## Table of birefringence and band gap for crystals of space group P4/mmm that contain oxygen

The following entries cover 17 crystals of space group P4/mmm that contain oxygen. Their birefringence and band gap are calculated values, obtained with PBEsol in VASP.

| crystal | birefringence, extraordinary less ordinary index | band gap (eV) |
|---|---|---|
| Li6BrClO2 | -0.004 | 4.5 |
| BaSrHf2O6 | 0.001 | 3.6 |
| KLaHf2O6 | -0.037 | 3.4 |
| ZrHfO4 | 0.002 | 3.3 |
| Ba3ZrHf2O9 | -0.001 | 3.3 |
| CaHf2SnO6 | -0.077 | 2.8 |
| Li4SO | 0.010 | 2.6 |
| Mg3ZnO4 | -0.026 | 2.5 |
| Ba4ZrHf2TiO12 | -0.002 | 2.4 |
| Na2CaOF2 | 0.054 | 2.2 |
| CaZrSeO2 | 0.040 | 1.8 |
| BaSr2Ti3O9 | -0.001 | 1.8 |
| Ca2TaAlO6 | -0.026 | 1.7 |
| Li2TaNbO6 | 0.000 | 1.6 |
| SrNb2O6 | -0.028 | 1.5 |
| SrSn2PbO6 | -0.044 | 1.4 |
| Ca2InSbO6 | 0.011 | 0.3 |

Of the crystals listed, Na2CaOF2 has the highest birefringence, at 0.054, and CaHf2SnO6 the lowest, at -0.077. Within this set, knowing the birefringence of a crystal says little about its band gap.